Here are 7 point defects in crystals that contain oxygen with their density of states near the Fermi level and maximum atomic spin moment. Every value comes from a PBE+U calculation run in GPAW. For the geometry, an earlier relaxation with PBEsol was used.

```
crystal	crystal structure	defect	DOS within 0.4 eV of the Fermi level (states/eV per atom)	max. spin moment of an atom (μB)
LaFeO3	R-3c	25% Cd	0.101	4.1
CrO2	rutile	25% Fe	0.250	3.7
MnAg2SiO4	P-3m1	25% Pb, +3% biaxial strain in the (0001) plane	0.208	3.5
Li2HfVO4	P4/mmm	25% Ag	0.110	2.4
TiVO4	Cmmm	25% Cl	0.045	1.8
NiAuO2	P-4m2	25% Cl	0.368	1.4
VO2	P4_2/mnm	25% Bi	0.160	1.0
```

NiAuO2 with 25% Cl has the highest density of states near the Fermi level in the table, at 0.368 states/eV per atom, and TiVO4 with 25% Cl the lowest, at 0.045 states/eV per atom. Sorting the crystals by maximum atomic spin moment does not bring any clear order to their densities of states near the Fermi level. On average, the density of states near the Fermi level is 0.105 states/eV per atom for the 3 crystals that contain vanadium and 0.232 states/eV per atom for the others.